**Mean nearest-neighbour distance and energy above the bulk in single layers**

Listed are 11 single layers with their mean nearest-neighbour distance and energy above the bulk, as calculated with rev-vdW-DF2 in VASP.

| crystal | mean nearest-neighbour distance (Å) | energy above the bulk (J/m²) |
|---|---|---|
| AgF2 | 2.097 | 0.55 |
| Ni2SbTe2 | 2.576 | 0.52 |
| Pd2TeSe3 | 2.473 | 0.51 |
| CuPbO2 | 2.049 | 0.48 |
| NbCrSe2S2 | 2.428 | 0.41 |
| ScSnSbTe4 | 3.002 | 0.41 |
| GeSb2Se4 | 2.784 | 0.40 |
| NbRhTe2Se2 | 2.586 | 0.36 |
| SnF4 | 1.967 | 0.35 |
| NbSbSe4 | 2.609 | 0.30 |
| CrFeBr6 | 2.508 | 0.23 |

SnF4 has the smallest mean nearest-neighbour distance (1.967 Å), and ScSnSbTe4 the largest (3.002 Å). No consistent connection between mean nearest-neighbour distance and energy above the bulk appears in the table. The mean nearest-neighbour distance of Ni2SbTe2 (2.576 Å) is close to that of NbSbSe4 (2.609 Å), while the energy above the bulk is 0.52 J/m² and 0.30 J/m² respectively.